We start from 19 crystals that contain tin. For each of them the table gives the Debye temperature, density and mean nearest-neighbour distance, calculated at the LDA level with CP2K 2026.2. Whether all of these crystals can be made is not something these calculations can show, and some of them exist only on paper.

```
crystal        structure  elastic Debye temperature (K)  density (g/cm³)  mean nearest-neighbour distance (Å)
Si3Sn               Cmcm                            437             3.74                                2.377
Si3Sn               P3m1                            421             3.73                                2.395
Si5Ge3Sn2            R3m                            337             4.40                                2.412
CuAgHgSnSe4          I-4                            191             6.69                                2.450
Si4GeSn3              P2                            352             4.61                                2.454
Sc3SnB             Pm-3m                            500             4.66                                2.464
SiGe4Sn5              Cm                            286             5.66                                2.507
Ge2SnS3               Cm                            285             4.85                                2.528
SiSn            wurtzite                            339             4.71                                2.557
Ni3Sn2Bi2             Cm                            251            10.71                                2.592
CdSnAs2            P-4m2                            226             5.82                                2.598
CdSnAs2            I-42d                            238             5.83                                2.599
Si3Sn5             P-43m                            297             5.11                                2.600
ZnCdSn2Sb4           I-4                            209             5.92                                2.677
GeSn2Se4            C2/m                            202             6.00                                2.722
HgSnTeSe              Pm                            156             8.21                                2.843
Ge2Sn4Te3Se3        P2/m                            267             6.47                                2.957
LaSnPb2           P4/mmm                            181            10.14                                3.383
La3Sn         Cu3Au type                            202             7.35                                3.497
```

Crystals with a higher Debye temperature mostly have a lower density, although this is a tendency rather than a strict rule. A counterexample is found in Ni3Sn2Bi2 and GeSn2Se4: 251 K against 202 K in Debye temperature, so Ni3Sn2Bi2 has the higher Debye temperature, but 10.71 g/cm³ against 6.00 g/cm³ in density, so its density is higher.